We look at 11 point defects in crystals that contain nickel in this table. The columns hold the density of states near the Fermi level and outward shift of the neighbours. Every value was calculated with Quantum ESPRESSO using PBE.

```
crystal      crystal structure                                             defect  DOS within 0.4 eV of the Fermi level (states/eV per atom)  mean outward shift of neighbours (Å)
Al6NiRh2Ru3               Immm  Al-on-Ru antisite (8-fold site), cell of 24 atoms                                                      0.293                                 0.114
Al3Ni2                   P-3m1                       Ni vacancy, cell of 29 atoms                                                      0.306                                -0.006
Co3NiSi4                    R3                       Ni vacancy, cell of 31 atoms                                                      0.363                                -0.047
NiAs2                     Pa-3                       As vacancy, cell of 23 atoms                                                      0.384                                -0.024
NiRuGe4                   R-3m                Ru-on-Ni antisite, cell of 24 atoms                                                      0.517                                 0.044
LaNi2P2                 I4/mmm                       La vacancy, cell of 24 atoms                                                      0.577                                -0.015
Fe6NiPt                 P4/mmm        Fe vacancy (next to 8 Fe), cell of 31 atoms                                                      0.943                                -0.085
FeNi                      R-3m                Fe-on-Ni antisite, cell of 32 atoms                                                      1.021                                 0.011
MnNi3               Cu3Au type                       Mn vacancy, cell of 31 atoms                                                      1.144                                -0.043
Ti2Ni             antifluorite                Ni-on-Ti antisite, cell of 24 atoms                                                      1.476                                 0.116
Ni                         fcc                       Ni vacancy, cell of 26 atoms                                                      1.537                                -0.028
```

Now compare outward shift of the neighbours and density of states near the Fermi level. In this table there is no clear relation between them. A similar outward shift of the neighbours does not mean a similar density of states near the Fermi level. The Al-on-Ru antisite in Al6NiRh2Ru3 and the Ni-on-Ti antisite in Ti2Ni show this. The outward shift of the neighbours is 0.114 Å against 0.116 Å, but the density of states near the Fermi level is 0.293 states/eV per atom against 1.476 states/eV per atom. In this set, the Ni-on-Ti antisite in Ti2Ni has the largest outward shift of the neighbours: 0.116 Å. The Fe vacancy in Fe6NiPt lies at the other end, with -0.085 Å.